### Shear modulus and bulk modulus of crystals that contain zinc

Listed here are 14 crystals that contain zinc together with their shear modulus and bulk modulus, each obtained from a PET-OMAD-S+D3(BJ) calculation in UPET 0.3.1.

```
crystal      structure  shear modulus (GPa)  bulk modulus (GPa)
ZnGeSb2          I-42d                24.84                  55
MgZn2CdS4           Pm                22.58                  70
Mg2ZnSi3N6          Cm                83.14                 171
MgZn2CdSe4          Pm                19.22                  58
MgZn2Si3N6          Cm                88.95                 181
MgZn2CdTe4          Pm                17.16                  47
Zn3TeSe2        P6_3mc                25.44                  61
ZnCd3TeSe2S         Pm                15.82                  57
MgZnSe2           P3m1                16.43                  56
ZnSiN2            P3m1                94.64                 191
Zn2Cd4Se3S3       P3m1                18.35                  63
ZnCdTe2           P3m1                17.81                  49
ZnIn2Se4          Ama2                19.98                  40
ZnHgS2            P3m1                21.06                  70
```

The bulk modulus ranges from 40 GPa for ZnIn2Se4 to 191 GPa for ZnSiN2. As a rule, though with exceptions, a crystal whose shear modulus is higher also has a higher bulk modulus.

Among the crystals that break the pattern are ZnGeSb2 and Zn2Cd4Se3S3, where a higher shear modulus for ZnGeSb2 (24.84 GPa against 18.35 GPa) goes with a lower bulk modulus (55 GPa against 63 GPa). ZnIn2Se4 is also an exception when set beside ZnCd3TeSe2S, because its shear modulus of 19.98 GPa is higher than the 15.82 GPa of ZnCd3TeSe2S while its bulk modulus of 40 GPa is lower than the 57 GPa of ZnCd3TeSe2S. Taking only the 3 crystals that contain silicon, the bulk modulus averages 181 GPa, whereas the others average 57 GPa.

Whether every one of these crystals can be synthesised is not something these calculations reveal, and some are known only as hypothetical structures.